For 16 crystals of four elements, the table gives the degree of spin polarisation near the Fermi level, maximum atomic spin moment and density of states near the Fermi level as calculated in GPAW 26.7.0 at the LDA level. The crystal structures were relaxed with PBEsol before these calculations.

```
crystal	degree of spin polarisation (%)	max. spin moment of an atom (μB)	DOS within 0.2 eV of the Fermi level (states/eV per atom)
MnFeCo3Ni3 (P4mm)	13	2.54	1.38
MnFeCo3Pt3 (P4mm)	9	2.77	1.26
MnFeCo3Ni3 (P-4m2)	10	2.45	1.25
Co3PtGeS2 (R-3m)	1	0.46	1.13
ZnCo3PdPt3 (P4mm)	62	1.82	1.04
AlFePtRh (Pmmm)	69	2.84	1.00
CrMoBiSb3 (Pm)	17	2.29	0.95
Ti3Mn3InAs (Amm2)	19	2.02	0.93
CaRu2GeO6 (Fm-3m)	16	0.72	0.80
MnCoPt2B2 (Cm)	21	2.57	0.77
FeCoPt2B2 (Fmm2)	43	2.08	0.77
MnGaNiPt (F-43m)	28	3.31	0.63
KTiPBr (R3m)	70	0.65	0.60
CaTiCd4Sb4 (P2/m)	65	1.04	0.49
MnFePb2O6 (P4/mmm)	28	2.60	0.44
La2TiCoO6 (Fm-3m)	97	0.87	0.23
```

There is a tendency for the density of states near the Fermi level to be lower when the degree of spin polarisation near the Fermi level is higher. AlFePtRh and MnCoPt2B2 run counter to this tendency. The degree of spin polarisation near the Fermi level of AlFePtRh (69 %) exceeds that of MnCoPt2B2 (21 %), whereas the density of states near the Fermi level of AlFePtRh (1.00 states/eV per atom) is higher than that of MnCoPt2B2 (0.77 states/eV per atom). For the 3 entries that contain oxygen, the mean density of states near the Fermi level comes to 0.49 states/eV per atom. The other entries average 0.94 states/eV per atom.